**Young's modulus and elastic constant C11 of crystals of three elements**

The values of Young's modulus and elastic constant C11 shown here for 16 crystals of three elements were obtained from calculations with PET-OMAD-S, run in UPET 0.3.1.

| crystal | structure | Young's modulus (GPa) | C11 (GPa) |
|---|---|---|---|
| TaVC2 | P4/mmm | 424.6 | 522.2 |
| Nb4VC5 | R-3m | 381.0 | 464.1 |
| AlGa4N5 | R3m | 258.4 | 348.2 |
| MoTe3O12 | R-3 | 196.1 | 207.7 |
| YPd2Si2 | I4/mmm | 139.4 | 191.0 |
| CaTa2O6 | P-31m | 134.1 | 261.0 |
| MgNi2Sn | Heusler | 129.8 | 150.0 |
| ZrIrSi3 | I4mm | 116.0 | 197.0 |
| AlGa4As5 | R3m | 93.1 | 121.3 |
| SrAl2Bi2 | P6_3/mmc | 58.1 | 70.0 |
| In2SbAs | P-4m2 | 55.9 | 79.2 |
| SiGe2Pb | R3m | 52.4 | 80.3 |
| AlTlSb2 | P-4m2 | 50.7 | 76.8 |
| TaCu3Te4 | P-43m | 47.1 | 57.1 |
| Na2Zn3Te4 | P-43m | 19.6 | 45.8 |
| Na4MgCu | I422 | 17.4 | 19.1 |

Crystals with a higher elastic constant C11 tend to have a higher Young's modulus as well, though not in every case. The tendency does not hold for SiGe2Pb and SrAl2Bi2. Although the elastic constant C11 of SiGe2Pb is higher (80.3 GPa compared with 70.0 GPa), its Young's modulus of 52.4 GPa is lower than the 58.1 GPa of SrAl2Bi2. In Young's modulus, the table spans from Na4MgCu, at 17.4 GPa, up to TaVC2, at 424.6 GPa.